Table of band gap, bulk modulus and Young's modulus for crystals that contain arsenic

Each row gives band gap, bulk modulus and Young's modulus for one of 18 crystals that contain arsenic. The numbers were calculated with PBEsol, using VASP.

\begin{tabular}{lrrrr}
\hline
crystal & structure & band gap (eV) & bulk modulus (GPa) & Young's modulus (GPa) \\
\hline
KMgAs & P6\_3mc & 0.3 & 24.67 & 25.0 \\
AuAsS & Pnma & 0.0 & 69.42 & 31.0 \\
KNa2As & Heusler & 0.5 & 22.97 & 36.0 \\
Ga2AgAsSeS & C222\_1 & 0.0 & 64.54 & 66.5 \\
InAs & Immm & 0.0 & 71.66 & 73.0 \\
GaIn3As4 & Pmm2 & 0.0 & 58.24 & 73.9 \\
Al2In2SbAs2P & Amm2 & 0.2 & 60.76 & 78.1 \\
LiMnAs & P4/nmm & 0.0 & 44.96 & 79.3 \\
Cd2GeSnAsP3 & P1 & 0.3 & 65.80 & 80.9 \\
AlInAs2 & Pmn2\_1 & 0.6 & 63.48 & 83.4 \\
BaAuAs & P6\_3/mmc & 0.0 & 59.74 & 84.6 \\
Al3SbAs2 & Cmc2\_1 & 1.4 & 65.42 & 87.1 \\
Al4AsP3 & P3m1 & 1.5 & 82.96 & 108.8 \\
AlBSbAs & Pmm2 & 0.0 & 80.67 & 119.2 \\
Tl2Pt10AsP & Pmmm & 0.0 & 218.79 & 162.6 \\
HfCdAs2O8 & I-4m2 & 2.8 & 159.96 & 163.5 \\
B3SbAs2 & I-4m2 & 0.7 & 126.52 & 253.6 \\
ScAsO4 & Cmmm & 0.8 & 198.21 & 267.9 \\
\hline
\end{tabular}

ScAsO4 has the highest Young's modulus here (267.9 GPa). KMgAs has the lowest (25.0 GPa). Crystals with a higher Young's modulus mostly have a higher bulk modulus as well. Compare LiMnAs (Young's modulus 79.3 GPa, bulk modulus 44.96 GPa) with AuAsS (Young's modulus 31.0 GPa, bulk modulus 69.42 GPa). Here the crystal with the higher Young's modulus has the lower bulk modulus.

Band gaps calculated with PBEsol are usually smaller than measured ones. These results say nothing about whether each crystal can actually be made. Some are known only from calculations.